Using SIESTA at the PBEsol level, the minimum optical phonon frequency, transverse speed of sound, longitudinal speed of sound and Poisson's ratio were worked out for 8 crystals that contain phosphorus, as the table shows.

```
crystal     structure  min. optical phonon at Γ (cm⁻¹)  transverse speed of sound (km/s)  longitudinal speed of sound (km/s)  Poisson's ratio
GaInSbP          Pmm2                            52.50                              2.40                                 4.3            0.280
NbP            I4_1md                           185.64                              4.10                                 7.3            0.270
AlIn3Bi2P2        R3m                            17.29                              1.72                                 3.5            0.340
Li3PO4          I-42m                           221.52                              4.03                                 7.1            0.261
BaHg2P2         P-3m1                            45.96                              1.76                                 3.4            0.323
AlGaSbP          Pmm2                            72.65                              2.96                                 5.2            0.263
Li2InPTe       P4/mmm                           -47.81                              2.12                                 3.9            0.285
GaInP2           P3m1                            58.92                              2.94                                 5.2            0.270
```

Where the transverse speed of sound was higher, the minimum optical phonon frequency was usually higher too. The tendency did not hold for NbP and Li3PO4. Although NbP had the higher transverse speed of sound, 4.10 km/s against 4.03 km/s, its minimum optical phonon frequency was lower (185.64 cm⁻¹ against 221.52 cm⁻¹).

In the table of phonon frequencies, a negative value stood for an imaginary frequency, which meant that the structure was not stable in this form.